UPET 0.3.1 calculations with PET-OMat-S gave the shear modulus and formation energy of the 19 crystals of two elements set out in the table.

```
crystal,structure,shear modulus (GPa),formation energy (eV/atom)
NiSi,CsCl type,10.51,-0.2786
MnCd,CsCl type,24.08,0.2780
NiAg3,Pmm2,27.20,0.1760
IrTe2,Pnnm,33.53,-0.2327
Ge9Sn,Imm2,37.21,0.0174
FePt9,P-6m2,39.96,-0.0151
BeAu,CsCl type,47.25,-0.1421
Hf7V,P-6m2,47.53,0.0976
Ge7C,Cm,47.99,0.2739
TiPd5,F-43m,55.23,-0.1667
CoCu,P2/m,66.60,0.1373
V7Fe6,R-3m,69.70,-0.1235
TaMo2,P4/mmm,84.16,-0.1445
NiW,P4/mmm,89.55,0.0752
CoNi5,C2/m,98.05,-0.0028
AgRu3,Cu3Au type,98.89,0.6072
MnCo3,Pmm2,103.18,0.0423
WMo6,C2/m,115.93,-0.0032
ReW3,Immm,142.88,0.0408
```

In this table there is no clear relation between formation energy and shear modulus. For formation energy, the extremes are AgRu3 at 0.6072 eV/atom and NiSi at -0.2786 eV/atom, the former being the highest and the latter the lowest in the set.